Crystals that contain cadmium: band gaps

The table lists band gaps for 7 crystals that contain cadmium, calculated with MS2 in VASP 6.6.1. All structures had been relaxed with PBE before these calculations. The mean atomic mass is fixed by the formula and is not a result of the runs.

```
crystal      structure  band gap (eV)  mean atomic mass (u)
Zr4AlCdC2        P-6m2          0.000                 66.04
ZnCdTe2          P-4m2          1.036                108.25
TiCdSbN           P3m1          0.515                 74.01
MgZn5Cd2Te8       P3m1          1.156                 99.80
MgZn5Cd2S8        P3m1          1.988                 52.03
CdTe          wurtzite          0.915                120.00
MgZn5Cd2Se8       P3m1          1.254                 75.49
```

Of all entries, MgZn5Cd2S8 has the largest band gap, 1.988 eV, and Zr4AlCdC2 the smallest band gap, 0.000 eV. Mean atomic mass and band gap are not clearly related here. The 4 crystals that contain zinc have a mean band gap of 1.359 eV, the rest 0.477 eV. Series with one element going down its group: MgZn5Cd2S8 1.988 eV, MgZn5Cd2Se8 1.254 eV, MgZn5Cd2Te8 1.156 eV. Band gap falls at each step.